Let us work through a set of 15 crystals of space group R3m. Their volume per atom and density were calculated with UPET 0.3.1 at the PET-OMat-S+D3(BJ) level and are listed below. The mean atomic mass listed here follows from the formula and does not depend on the calculations. Whether every crystal here can actually be made is not something these calculations show. Some of them are known only on paper.

```
crystal      mean atomic mass (u)  volume per atom (Å³)  density (g/cm³)
WTeS                       114.50                  20.6              9.2
Bi2Te3                     160.15                  34.1              7.8
BiSbTeSe2                  123.26                  29.2              7.0
BiSb3Te6                   133.99                  32.4              6.9
Bi2Sb2Te3S3                114.05                  28.6              6.6
InSbTeSe2                  104.42                  27.4              6.3
Cd5Te4Se                   115.14                  33.4              5.7
ZnSnSe2                     85.51                  26.9              5.3
ZnCdSeS                     72.21                  23.9              5.0
Sc4Al2InN7                  31.90                  10.6              5.0
Cd4SeS3                     78.10                  26.0              5.0
Zn5Se2S3                    58.10                  20.7              4.7
Zn4SeS3                     54.58                  20.2              4.5
Rb2IBrO6                    47.37                  18.6              4.2
Si7GeC8                     22.83                  10.5              3.6
```

Of all the crystals listed, Bi2Te3 has the largest volume per atom, 34.1 Å³, while Si7GeC8 has the smallest, 10.5 Å³. In most rows, the mean atomic mass is higher when the volume per atom is larger. This is a tendency rather than a strict rule. Compare ZnSnSe2 and WTeS. ZnSnSe2 has the larger volume per atom, 26.9 Å³ against 20.6 Å³. But its mean atomic mass, 85.51 u, is lower than the 114.50 u of WTeS. The 7 crystals that contain tellurium have a mean volume per atom of 29.4 Å³. For the others, the mean is 19.7 Å³.